Table of change in volume per atom and distance to the site's neighbours for point defects in crystals that contain indium

Below are change in volume per atom and distance to the site's neighbours of 10 point defects in crystals that contain indium, all computed with LDA using Quantum ESPRESSO 7.5.

| crystal | crystal structure | defect | change in volume (%) | mean distance to neighbours (Å) |
|---|---|---|---|---|
| In2AsP | P3m1 | Pb-doped, cell of 36 atoms | 1.122 | 2.7115 |
| AlIn3As3P | R3m | 16.7% Mg | −0.624 | 2.5797 |
| InAs | zinc blende | Al-doped, cell of 32 atoms | −1.263 | 2.4638 |
| Sc3AlIn2N6 | C2/m | 16.7% C | 1.963 | 2.2318 |
| Y3Al2InN6 | P31m | 16.7% O | −0.315 | 2.1702 |
| In2O3 | R-3c | 25% Li | −4.234 | 2.1367 |
| AlIn3N4 | P3m1 | C-doped, cell of 32 atoms | 0.373 | 2.1217 |
| GaIn2N3 | P3m1 | O-doped, cell of 36 atoms | 0.310 | 2.1159 |
| Sc2AlInO6 | R3 | Ti-doped, cell of 40 atoms | 1.373 | 1.9962 |
| InCuO2 | P6_3/mmc | 25% N | 0.574 | 1.7405 |

The largest change in volume per atom belongs to Sc3AlIn2N6 with 16.7% C (1.963 %), the smallest to In2O3 with 25% Li (−4.234 %). No clear link between the change in volume per atom and the distance to the site's neighbours appears here.